Exercise: density, lattice parameter a and band gap for a set of crystals of space group I-42d that contain nitrogen

In the table, 9 crystals of space group I-42d that contain nitrogen appear with their density, lattice parameter a and band gap. Each value was calculated with LDA in GPAW.

| crystal | density (g/cm³) | a (Å) | band gap (eV) |
|---|---|---|---|
| CuAsN2 | 6.41 | 4.5125 | 0.00 |
| CuSbN2 | 6.99 | 4.6433 | 0.00 |
| CuBiN2 | 8.96 | 4.7183 | 0.00 |
| GaInN2 | 6.73 | 4.7364 | 0.57 |
| NaSbN2 | 4.87 | 5.4668 | 1.43 |
| CuPN2 | 5.48 | 4.3755 | 1.83 |
| YGaN2 | 6.05 | 5.4500 | 2.43 |
| GaAlN2 | 4.76 | 4.4301 | 3.03 |
| NaPN2 | 3.22 | 4.9251 | 4.62 |

At one end of the range stood NaSbN2, with a lattice parameter a of 5.4668 Å, the largest lattice parameter a in the table. At the other end stood CuPN2, with 4.3755 Å. Comparing the columns for band gap and lattice parameter a revealed no clear tendency in either direction. We split the table into the 4 crystals that contain copper and the others. The mean lattice parameter a was 4.5624 Å for the first group and 5.0017 Å for the second. The series CuPN2 4.3755 Å, CuAsN2 4.5125 Å, CuSbN2 4.6433 Å, CuBiN2 4.7183 Å replaced a single element by the next one down its group, and each replacement raised the lattice parameter a.

As is usual for LDA, the volumes were probably slightly too small and the densities slightly too high.